Computed ionisation energy and minimum direct gap of films that contain antimony

The table that follows gives calculated values of ionisation energy and minimum direct gap for 11 films that contain antimony. All calculations were run in VASP with HSEsol. The crystal structures had been relaxed beforehand with PBE.

```
crystal               crystal structure                    film  ionisation energy (eV)  minimum direct gap (eV)
Al3InSb2P2(010)                      Cm                   8.4 Å                    5.66                    1.917
AlGaSbAs(11-20)                    P3m1                   8.5 Å                    5.52                    1.733
Ga2SbAs(11-20)                     P3m1                   8.4 Å                    5.37                    1.670
In2SbAs(11-20)                     P3m1                   6.8 Å                    5.45                    1.544
Sn2Sb2Se5(010)                       Cm                  11.8 Å                    5.28                    1.525
Li3Sb(110)                        Fm-3m                   9.3 Å                    4.19                    1.479
In3SbAsP(11-20)                    P3m1                   8.9 Å                    5.32                    1.368
AlGa2Sb3(100)                      Imm2                   6.6 Å                    5.15                    1.119
Lu2Sc2BiSb2As(11-20)                  –  9 Å, As at the surface                    4.38                    1.016
GaInSb2(11-20)                      R3m                  11.4 Å                    4.97                    0.969
InSb(110)                   zinc blende                  14.1 Å                    4.97                    0.915
```

Where the minimum direct gap is larger, the ionisation energy is usually higher too. A comparison of Li3Sb(110) with GaInSb2(11-20) runs the other way. With 1.479 eV against 0.969 eV, the minimum direct gap of Li3Sb(110) is larger, while its ionisation energy, 4.19 eV against 4.97 eV, is lower. No crystal in the table exceeds Al3InSb2P2(010) in minimum direct gap (1.917 eV), and none falls below InSb(110) (0.915 eV).